# Computed effective electron mass and band gap, crystals of space group Pnnm

The table below gives calculated effective electron mass and band gap for 6 crystals of space group Pnnm, obtained with r2SCAN as implemented in GPAW 26.7.0. The calculations use structures previously relaxed with a different method, PBEsol. Mean atomic masses are included for reference and are derived from the formulae, not from the calculations.

```json
[
  {"crystal": "CaCl2", "electron mass (mₑ)": 0.9, "band gap (eV)": 6.05, "mean atomic mass (u)": 37.0},
  {"crystal": "CaBr2", "electron mass (mₑ)": 0.8, "band gap (eV)": 5.16, "mean atomic mass (u)": 66.6},
  {"crystal": "OsAs2", "electron mass (mₑ)": 0.8, "band gap (eV)": 0.82, "mean atomic mass (u)": 113.4},
  {"crystal": "OsP2", "electron mass (mₑ)": 0.7, "band gap (eV)": 0.93, "mean atomic mass (u)": 84.1},
  {"crystal": "CaI2", "electron mass (mₑ)": 0.6, "band gap (eV)": 3.90, "mean atomic mass (u)": 98.0},
  {"crystal": "CaF2", "electron mass (mₑ)": 0.6, "band gap (eV)": 7.62, "mean atomic mass (u)": 26.0}
]
```

The values of band gap span from 0.82 eV (OsAs2) up to 7.62 eV (CaF2). As a rule, though not without exception, a higher mean atomic mass is accompanied by a smaller band gap in this set. One counter-example is CaI2, whose mean atomic mass of 98.0 u is higher than the 84.1 u of OsP2. Even so, its band gap is larger, at 3.90 eV compared with 0.93 eV. The series CaF2 7.62 eV, CaCl2 6.05 eV, CaBr2 5.16 eV, CaI2 3.90 eV replaces one element by the next member of its group each time, and the band gap decreases throughout.